Below are the density of states near the Fermi level and work function of 8 films that contain nickel, each calculated with r2SCAN+rVV10 using the unnamed code. The crystal structures were relaxed beforehand with r2SCAN.

| crystal | crystal structure | film | DOS within 0.2 eV of the Fermi level (states/eV per atom) | work function (eV) |
|---|---|---|---|---|
| Ti2NiPtSi2(100) | Pmn2_1 | 5.6 Å | 0.884 | 4.6 |
| TlNi2S2(101) | I4/mmm | 10.7 Å | 0.854 | 4.9 |
| Ni4PdPt2(11-20) | R3m | 4.0 Å | 0.804 | 4.6 |
| LaNi2P2(100) | I4/mmm | 5.9 Å | 0.798 | 3.9 |
| InNiPdSb(100) | Pmn2_1 | 7.3 Å | 0.416 | 4.6 |
| NbAl5Ni2(100) | I4/mmm | 5.9 Å | 0.400 | 4.5 |
| NiPdSiGe(001) | P2_1 | 5.6 Å | 0.397 | 4.7 |
| NiPt3Si4(010) | P2_1/m | 3.5 Å | 0.363 | 4.8 |

Across this table, knowing the density of states near the Fermi level says little about the work function. The highest density of states near the Fermi level in the table belongs to Ti2NiPtSi2(100), at 0.884 states/eV per atom, and the lowest to NiPt3Si4(010), at 0.363 states/eV per atom.